Computed maximum zone-centre phonon frequency without LO shift and mean nearest-neighbour distance, crystals of space group Pm

The table gives maximum zone-centre phonon frequency without LO shift and mean nearest-neighbour distance for 11 crystals of space group Pm, calculated with PET-OMat-S in UPET. Mean atomic mass is not a calculated result. It follows from the formula.

| crystal | mean atomic mass (u) | max. phonon at Γ, no LO shift (cm⁻¹) | mean nearest-neighbour distance (Å) |
|---|---|---|---|
| HfTiV2O8 | 38 | 983 | 1.839 |
| AlGaAsN | 46 | 697 | 2.081 |
| ScInN2 | 47 | 583 | 2.276 |
| AlGa4In3N8 | 48 | 676 | 1.985 |
| Ti3PtSi4 | 56 | 439 | 2.472 |
| Pd8Si7Ge | 70 | 358 | 2.462 |
| TiNi6Ir2Si3 | 72 | 406 | 2.376 |
| Mn3NiSb3As5 | 80 | 316 | 2.432 |
| ZrHfTa2Si4 | 93 | 412 | 2.556 |
| In2CuAg3Sn2 | 107 | 150 | 2.816 |
| GeSn2Pb | 129 | 197 | 2.768 |

HfTiV2O8 has the highest maximum zone-centre phonon frequency without LO shift in the table, at 983 cm⁻¹, and In2CuAg3Sn2 the lowest, at 150 cm⁻¹. Crystals with a higher maximum zone-centre phonon frequency without LO shift mostly have a lower mean atomic mass. ZrHfTa2Si4 goes against this. Its maximum zone-centre phonon frequency without LO shift is higher than that of Pd8Si7Ge (412 cm⁻¹ against 358 cm⁻¹), yet its mean atomic mass is higher (93 u against 70 u). Among the crystals, the 3 that contain nitrogen average 652 cm⁻¹ in maximum zone-centre phonon frequency without LO shift. The others average 408 cm⁻¹.